The table lists the surface energy and ionisation energy of 14 films that contain sulfur, calculated with PBEsol in the unnamed code.

| crystal | crystal structure | film | surface energy (J/m²) | ionisation energy (eV) |
|---|---|---|---|---|
| LiCuS(101) | P4_2/mmc | 12.7 Å | 0.31 | 3.56 |
| CuAsS(100) | Pnma | 11.3 Å | 0.49 | 4.36 |
| Pb7Se2S5(100) | C2/m | 8.2 Å | 0.44 | 4.73 |
| SrCu2SiS4(100) | I-42m | 15.3 Å | 0.42 | 4.79 |
| Ge3TeSeS(11-20) | P3m1 | 4.0 Å | 0.25 | 4.98 |
| Mg4Se3S(11-20) | P-6m2 | 11.1 Å | 0.46 | 5.41 |
| Hg2SeS(11-20) | P3m1 | 6.4 Å | 0.22 | 5.61 |
| CdHg4S5(11-20) | R3m | 8.3 Å | 0.26 | 5.61 |
| Zn5Te3S2(11-20) | R3m | 4.1 Å | 0.24 | 5.65 |
| SrSO3(010) | P2_1/m | 7.9 Å | 0.59 | 5.75 |
| Mg2ZnCd2S5(100) | Imm2 | 6.0 Å | 0.56 | 5.88 |
| Zn4SeS3(11-20) | P3m1 | 9.6 Å | 0.43 | 5.93 |
| CdS(110) | zinc blende | 10.3 Å | 0.44 | 5.95 |
| KCSN(010) | Pbcm | 13.1 Å | 0.18 | 5.96 |

The ionisation energy ranges from 3.56 eV for LiCuS(101) to 5.96 eV for KCSN(010). The table shows no clear relation between the ionisation energy and the surface energy. A close match in ionisation energy between Mg2ZnCd2S5(100) (5.88 eV) and KCSN(010) (5.96 eV) does not extend to the surface energy, which is 0.56 J/m² and 0.18 J/m² respectively.